# Worked example: volume per atom, maximum zone-centre phonon frequency without LO shift and Poisson's ratio of crystals of space group Pmm2

In this example, 11 crystals of space group Pmm2 are compared. Their volume per atom, maximum zone-centre phonon frequency without LO shift and Poisson's ratio were calculated with EAM, using LAMMPS. Unlike the other values, the mean atomic mass is not a calculated result. It is taken from the formula. Calculations like these are not able to show that every one of these crystals can be made. A number of them exist only on paper.

```
crystal      mean atomic mass (u)  volume per atom (Å³)  max. phonon at Γ, no LO shift (cm⁻¹)  Poisson's ratio
CoAg3                          96                  15.7                                197.48            0.346
CoCuAg2                        85                  14.6                                212.83            0.378
Fe2Ni2AuPt3                   126                  13.0                                239.07            0.378
Fe3CoNi4Pd4                    74                  12.6                                262.09            0.356
Co3Ni2Pd3                      77                  12.7                                267.20            0.356
Fe3CoNi4Pt4                   103                  12.0                                270.34            0.378
Fe3CoNi5Pd3                    70                  12.2                                276.02            0.346
FeCo2Pd                        70                  12.2                                280.16            0.370
FeCo2Pt                        92                  11.6                                303.45            0.398
FeCo2Ni                        58                  11.2                                307.52            0.346
Co4Ni5Cu3                      60                  11.2                                310.16            0.310
```

As a rule, crystals with a higher maximum zone-centre phonon frequency without LO shift are seen to have a smaller volume per atom, although there are exceptions. An exception to this tendency is formed by FeCo2Pd and Fe3CoNi4Pt4. The maximum zone-centre phonon frequency without LO shift of FeCo2Pd is higher (280.16 cm⁻¹ against 270.34 cm⁻¹), yet its volume per atom (12.2 Å³) is larger than that of Fe3CoNi4Pt4 (12.0 Å³).

The series FeCo2Ni 307.52 cm⁻¹, FeCo2Pd 280.16 cm⁻¹, FeCo2Pt 303.45 cm⁻¹ shows that moving one element down its group of the periodic table does not always shift the maximum zone-centre phonon frequency without LO shift the same way. For Co4Ni5Cu3, the maximum zone-centre phonon frequency without LO shift is highest in the table, at 310.16 cm⁻¹. For CoAg3, it is lowest, at 197.48 cm⁻¹.